## Calculated Young's modulus, effective hole mass, longitudinal speed of sound and transverse speed of sound of crystals that contain boron

Calculations with PBEsol in the unnamed code gave the Young's modulus, effective hole mass, longitudinal speed of sound and transverse speed of sound shown here for 9 crystals that contain boron.

```
crystal	structure	Young's modulus (GPa)	hole mass (mₑ)	longitudinal speed of sound (km/s)	transverse speed of sound (km/s)
GaB2SbAs2	P3m1	168	0.171	5.79	3.519
Ga5BP6	Cm	151	0.244	6.55	3.866
AlInB2P4	Amm2	159	0.262	7.32	4.204
GaB5P6	P31m	301	0.337	9.78	6.194
B6SbP5	P31m	334	0.392	9.61	6.191
B6PN5	P31m	687	0.663	14.59	9.427
InAg2BS4	I-4	55	0.708	4.61	1.998
Sc3Al3GaIn4BN12	P3	179	0.735	7.07	3.643
Al2Ga3BN6	P3m1	320	1.064	8.80	5.083
```

Crystals with a higher longitudinal speed of sound tend to have a higher transverse speed of sound. Against the trend, Sc3Al3GaIn4BN12, although its longitudinal speed of sound (7.07 km/s) is higher than that of Ga5BP6 (6.55 km/s), has a transverse speed of sound of 3.643 km/s, which is lower than the 3.866 km/s of Ga5BP6. For the 5 entries that contain phosphorus, the mean longitudinal speed of sound is 9.57 km/s, compared with 6.57 km/s for all other entries.